### Calculated values of density and mean nearest-neighbour distance across crystals that contain calcium

This data set lists the density and mean nearest-neighbour distance of 20 crystals that contain calcium, all calculated with PET-OMat-S in UPET 0.3.1.

```
crystal      structure  density (g/cm³)  mean nearest-neighbour distance (Å)
CaLaPd4Ge4        C2/m            7.586                               2.6810
CaZrNi6B          P4mm            7.087                               2.3384
Ca2AuN            Cmcm            5.986                               2.5252
Ca2PbN2         I4/mmm            5.819                               2.3159
Ba2CaMoO6        Fm-3m            5.525                               2.1865
CaV4Cu3O12        Im-3            5.152                               1.9937
SrCaTiSnO6         I-4            5.137                               2.0965
CaCdF4            R-3m            4.548                               2.3814
CaZnGeSe3          P-6            4.506                               2.6903
SrCaTe2         P4/mmm            4.476                               3.2862
CaCoO2          P4/mmm            4.406                               2.1056
Ba2CaN2         I4/mmm            4.246                               2.4289
CaSnB2O6           R-3            4.022                               1.5589
CaMg2CdI2N2       Cmm2            3.943                               2.3300
SrCaAsCl          Pmmm            3.409                               2.9187
CaO          rock salt            3.285                               2.4200
CaV4CuO12          P-1            3.258                               1.7789
CaLiMg3B3N6       R-3m            2.582                               1.6897
Rb2Ca2BrCl5       Cmmm            2.562                               2.9240
CaLi3MnP3          R-3            2.407                               2.3812
```

- Of all entries, CaLaPd4Ge4 has the highest density, at 7.586 g/cm³, while CaLi3MnP3 has the lowest density, at 2.407 g/cm³.
- No clear trend connects the mean nearest-neighbour distance with the density here.
- With mean nearest-neighbour distances of 2.3384 Å and 2.3812 Å, CaZrNi6B and CaLi3MnP3 are almost alike in this respect, yet their densities differ clearly, at 7.087 g/cm³ and 2.407 g/cm³.

The calculations say nothing about whether each of these crystals can be made, and a number of them exist only on paper.